Each row is one of 9 crystals that contain vanadium. The Poisson's ratio, shear modulus and elastic constant C12 come from calculations with PBEsol. The program was the unnamed code.

| crystal | structure | Poisson's ratio | shear modulus (GPa) | C12 (GPa) |
|---|---|---|---|---|
| Ta3VN4 | P-6m2 | 0.2114 | 253.26 | 203.92 |
| Ta2VC3 | P-3m1 | 0.2290 | 218.77 | 166.34 |
| HfNb2VN4 | P-6m2 | 0.2559 | 185.40 | 183.33 |
| V2FeW | Heusler | 0.2974 | 120.07 | 149.07 |
| NbVCS | R3m | 0.2775 | 106.96 | 99.47 |
| V2Al | I4/mmm | 0.2435 | 98.72 | 135.87 |
| V2InN | P6_3/mmc | 0.2730 | 92.11 | 103.00 |
| TiV2N | P4/nmm | 0.3298 | 88.05 | 178.75 |
| ZrVGe2 | P4/mmm | 0.3682 | 33.53 | 156.25 |

The shear modulus ranges from 33.53 GPa for ZrVGe2 to 253.26 GPa for Ta3VN4. Compare the shear modulus with the Poisson's ratio. In most cases the crystal whose shear modulus is higher has the lower Poisson's ratio. V2FeW is an exception. Its shear modulus is higher than that of V2Al (120.07 GPa against 98.72 GPa). Yet its Poisson's ratio is higher: 0.2974 against 0.2435.